# Longitudinal speed of sound, transverse speed of sound, Grüneisen parameter and band gap of crystals that contain potassium

This page collects calculated values of longitudinal speed of sound, transverse speed of sound, Grüneisen parameter and band gap for 6 crystals that contain potassium. All calculations were carried out in Quantum ESPRESSO 7.5 with PBEsol.

<table>
<tr><th>crystal</th><th>longitudinal speed of sound (km/s)</th><th>transverse speed of sound (km/s)</th><th>Grüneisen parameter at 300 K</th><th>band gap (eV)</th></tr>
<tr><td>KBr (rock salt)</td><td>3.060</td><td>1.7</td><td>1.582</td><td>4.340</td></tr>
<tr><td>KNaSe (half-Heusler)</td><td>3.554</td><td>1.8</td><td>1.459</td><td>2.042</td></tr>
<tr><td>RbKF2 (P4/mmm)</td><td>3.988</td><td>2.2</td><td>1.716</td><td>5.675</td></tr>
<tr><td>K8SeS3 (Pm-3m)</td><td>4.040</td><td>2.2</td><td>1.307</td><td>2.296</td></tr>
<tr><td>KZnAs (P6_3/mmc)</td><td>4.227</td><td>2.6</td><td>1.230</td><td>0.405</td></tr>
<tr><td>KF (rock salt)</td><td>4.712</td><td>2.7</td><td>1.587</td><td>6.190</td></tr>
</table>

The band gaps range from 0.405 eV for KZnAs to 6.190 eV for KF. Taken as a whole, the entries with a larger Grüneisen parameter also show a larger band gap in most cases. One departure concerns KNaSe and K8SeS3. The Grüneisen parameter is 1.459 for KNaSe and 1.307 for K8SeS3, while the band gap is 2.042 eV and 2.296 eV respectively, so the band gap of KNaSe is smaller despite the larger Grüneisen parameter.